Here we have 10 crystals of three elements. For each one, the median optical transition energy, density, volume per atom and band gap were calculated with LAK in VASP 6.6.1.

```
crystal                    median optical transition energy (eV)  density (g/cm³)  volume per atom (Å³)  band gap (eV)
Mg2PN3 (Cmc2_1)                                           10.291              3.1                 10.80           4.68
MgGeP2 (I-42d)                                             5.048              2.9                 22.50           2.12
ZnGeO3 (R3c)                                              10.572              6.4                  9.71           2.53
CdGeP2 (I-42d)                                             4.373              4.4                 23.54           1.41
CuInS2 (P-4m2)                                             5.029              4.5                 22.21           0.49
MgSiO3 (Cmcm)                                             14.768              4.1                  8.17           6.19
W3MoO12 (I4mm)                                             5.000              6.1                 14.28           0.75
Mg4SeO3 (Pm-3m)                                            9.287              3.7                 12.61           4.24
YCuS2 (P-4m2)                                              5.506              3.7                 24.20           1.76
SrTiO3 (cubic perovskite)                                  6.435              5.0                 12.26           2.40
```

Now compare the band gap with the median optical transition energy. Crystals whose band gap is larger mostly have a higher median optical transition energy too. This is a tendency, not a strict rule. Not every pair follows this. For CdGeP2, the band gap is 1.41 eV, above the 0.49 eV of CuInS2. But the median optical transition energy of CdGeP2 is 4.373 eV, which is lower than the 5.029 eV of CuInS2. MgSiO3 has the highest median optical transition energy here, 14.768 eV. CdGeP2 has the lowest, 4.373 eV.